## A table of crystals that contain nitrogen with their effective electron mass, band gap and effective hole mass

The following table holds 9 crystals that contain nitrogen. For each of them the effective electron mass, band gap and effective hole mass were calculated with vdW-DF2, and the program used was SIESTA 5.4.2. We did not relax the structures with the same method: that step had already been done with PBEsol.

```
crystal,electron mass (mₑ),band gap (eV),hole mass (mₑ)
MgZnSi2N4 (Pc),0.35,3.895,1.2
ScAlN2 (P3m1),0.43,0.667,0.5
ScGaN2 (P3m1),0.44,1.006,0.7
NaLi2AgH8N4 (C2),0.56,2.286,1.8
Hf3Si3N8 (P-6),0.47,2.472,3.6
ScInN2 (P3m1),0.55,1.239,0.4
ScAl2N3 (P3m1),0.82,3.021,2.0
Sc4AlInN6 (Cm),0.50,1.058,0.8
BeAgN (P2_1/c),0.43,1.315,0.7
```

The band gap is largest for MgZnSi2N4, at 3.895 eV, and smallest for ScAlN2, at 0.667 eV. There is a tendency for the band gap and the effective hole mass to rise together: crystals with a larger band gap usually have a larger effective hole mass. MgZnSi2N4 and Hf3Si3N8 go against this. Although MgZnSi2N4 has the larger band gap of the two (3.895 eV and 2.472 eV), its effective hole mass of 1.2 mₑ is smaller than the 3.6 mₑ of Hf3Si3N8.